The table lists the density and mean nearest-neighbour distance of 16 crystals of space group P3m1, calculated with PBEsol in VASP. Unlike the other columns, the mean atomic mass is fixed by the formula.

| crystal | density (g/cm³) | mean atomic mass (u) | mean nearest-neighbour distance (Å) |
|---|---|---|---|
| Mg5AgAu6 | 10.82 | 117.60 | 2.78 |
| In2CuAgAu | 10.42 | 119.61 | 2.70 |
| Cd8Te3Se5 | 5.72 | 104.81 | 2.68 |
| Mg3TeSe2 | 3.49 | 59.74 | 2.60 |
| MgZnTeSe | 4.51 | 74.06 | 2.53 |
| Al3CuPt | 7.35 | 67.91 | 2.48 |
| Si2Sn | 3.95 | 58.29 | 2.47 |
| GaInP2 | 4.51 | 61.62 | 2.41 |
| Al4Ni3Cu2Ir | 7.39 | 60.33 | 2.39 |
| CoNi2Pd3Si3 | 7.77 | 64.43 | 2.30 |
| In6AsP2N3 | 5.87 | 72.32 | 2.29 |
| Cu6TeSeS4 | 5.40 | 59.67 | 2.24 |
| Ge5C | 5.44 | 62.53 | 2.22 |
| La2YAlO6 | 6.00 | 48.97 | 2.21 |
| NbCr2MoN4 | 7.99 | 43.61 | 2.07 |
| CrMoCN | 7.98 | 43.49 | 2.07 |

The mean atomic mass mostly rises with the mean nearest-neighbour distance: a larger mean nearest-neighbour distance tends to come with a higher mean atomic mass. The trend fails for Mg3TeSe2 against In6AsP2N3. With the larger mean nearest-neighbour distance (2.60 Å against 2.29 Å), Mg3TeSe2 has the lower mean atomic mass (59.74 u against 72.32 u).